Densities of states near the Fermi level for a set of crystals of the CsCl type

For 13 crystals of the CsCl type, the densities of states near the Fermi level were calculated with WC using FLEUR MaX-R8.1. The results are collected in the following table. All calculations start from geometries relaxed with PBEsol. The mean atomic mass listed in the table is not a calculated result. It follows directly from the chemical formula.

```
crystal	mean atomic mass (u)	DOS within 0.2 eV of the Fermi level (states/eV per atom)
YHg	145	1.2
YZn	77	1.2
NiRu	80	1.2
LaZn	102	1.0
ZrRh	97	0.9
LuZn	120	0.9
BaCd	125	0.7
YAg	98	0.6
NiSn	89	0.6
CaTl	122	0.5
GaNi	64	0.4
ZrZn	78	0.3
BeAu	103	0.2
```

Comparing the density of states near the Fermi level with the mean atomic mass across the table reveals no clear pattern. The mean density of states near the Fermi level is 1.0 states/eV per atom among the 3 crystals that contain yttrium and 0.7 states/eV per atom among those that do not.